### Point defects in crystals that contain selenium compared by substitution energy and density of states near the Fermi level

We ran PBE+D3(BJ) calculations in GPAW for 11 point defects in crystals that contain selenium, and the table gives their substitution energy and density of states near the Fermi level.

| crystal | crystal structure | defect | substitution energy (eV) | DOS within 0.4 eV of the Fermi level (states/eV per atom) |
|---|---|---|---|---|
| TaWSe2S2 | P-6m2 | In-doped, cell of 24 atoms | 3.947 | 0.276 |
| Hf3Ta2Se4S6 | P3m1 | Bi-doped, cell of 45 atoms | 2.455 | 0.371 |
| Ta2TeSe3 | P3m1 | Bi-doped, cell of 36 atoms | 1.723 | 0.588 |
| TaSe2 | P6_3/mmc | As-doped, cell of 36 atoms | 0.998 | 0.528 |
| TaMoSe2S2 | P-6m2 | Re-doped, cell of 24 atoms | 0.782 | 0.235 |
| VSbSe4 | P-6m2 | W-doped, cell of 24 atoms | 0.743 | 0.525 |
| TiSn2Se5S | Cm | Bi-doped, cell of 27 atoms | 0.559 | 0.287 |
| HfSn3Se8 | P2/m | Te-doped, cell of 24 atoms | 0.485 | 0.184 |
| Pt2TeSe2S | Pm | Bi-doped, cell of 24 atoms | 0.164 | 0.295 |
| TaNbSeS3 | P3m1 | Sc-doped, cell of 24 atoms | −0.517 | 0.591 |
| TaWSe4 | P-6m2 | Sc-doped, cell of 24 atoms | −0.680 | 0.300 |

Knowing the density of states near the Fermi level of a crystal in this table tells little about its substitution energy. Compare Bi-doped Ta2TeSe3 and Sc-doped TaNbSeS3. Their densities of states near the Fermi level are nearly equal (0.588 states/eV per atom against 0.591 states/eV per atom), yet the substitution energy of Bi-doped Ta2TeSe3 is 1.723 eV and that of Sc-doped TaNbSeS3 is −0.517 eV.

Defects are neutral throughout, and each energy is for atoms exchanged with the pure elements.